The table gives the elastic constant C44 and maximum zone-centre phonon frequency without LO shift calculated for 11 crystals of four elements. The calculations were performed with VASP at the PBE+D3(BJ) level.

| crystal | structure | C44 (GPa) | max. phonon at Γ, no LO shift (cm⁻¹) |
|---|---|---|---|
| ZrHfSe3S | P3m1 | 14.10 | 313.6 |
| AlBAsN | P-6m2 | 8.60 | 946.7 |
| Al4Te2SeS | P3m1 | 9.53 | 455.9 |
| GaBAsN | P-6m2 | 6.63 | 908.3 |
| GaIn3Se2S2 | P3m1 | 9.09 | 283.2 |
| BiSbI3Cl3 | P3 | 3.20 | 204.5 |
| V2MoSiO10 | P-4 | 24.88 | 1009.9 |
| Bi2Sb2Te3S3 | R3m | 25.92 | 239.5 |
| InBAsN | P-6m2 | 1.40 | 722.8 |
| Zr2HfSeS5 | P3m1 | 12.75 | 342.8 |
| Ga3InSeS3 | P3m1 | 9.44 | 336.8 |

Among the crystals considered, Bi2Sb2Te3S3 has the highest elastic constant C44, at 25.92 GPa, while the lowest elastic constant C44, 1.40 GPa, is obtained for InBAsN. No clear relation between the elastic constant C44 and the maximum zone-centre phonon frequency without LO shift is apparent in this table. Averaged over the 3 crystals that contain arsenic, the elastic constant C44 is 5.54 GPa. For the rest of the table, the average is 13.61 GPa.